We calculated the elastic constant C12 and maximum zone-centre phonon frequency without LO shift of 9 crystals that contain barium with PET-MAD-S 1.6 in UPET. The results are collected in the table.

```
crystal     structure  C12 (GPa)  max. phonon at Γ, no LO shift (cm⁻¹)
BaSrMg4As4      P-3m1       23.6                                295.84
BaLaAg4         F-43m       43.5                                147.53
BaAsH             R3m       21.6                               2029.32
BaZn2AsP         P4mm       17.7                                299.84
BaAlCuH6        F-43m       71.1                               1248.21
BaSrLi2Cl6     P4/mmm       29.4                                372.08
BaSrLi2H6      P4/mmm       13.2                               1173.78
Ba3ZrSn2O9      P-3m1       85.5                                776.74
Ba2Cu2CS        P-6m2       74.5                                301.00
```

The highest maximum zone-centre phonon frequency without LO shift belongs to BaAsH (2029.32 cm⁻¹). The lowest belongs to BaLaAg4 (147.53 cm⁻¹). In this table, the maximum zone-centre phonon frequency without LO shift and the elastic constant C12 show no clear relation. Of the crystals in the table, 3 contain hydrogen. Their mean maximum zone-centre phonon frequency without LO shift is 1483.77 cm⁻¹, while the others average 365.50 cm⁻¹. For BaZn2AsP and Ba2Cu2CS, the maximum zone-centre phonon frequency without LO shift is 299.84 cm⁻¹ and 301.00 cm⁻¹, nearly the same, whereas the elastic constant C12 is 17.7 GPa and 74.5 GPa.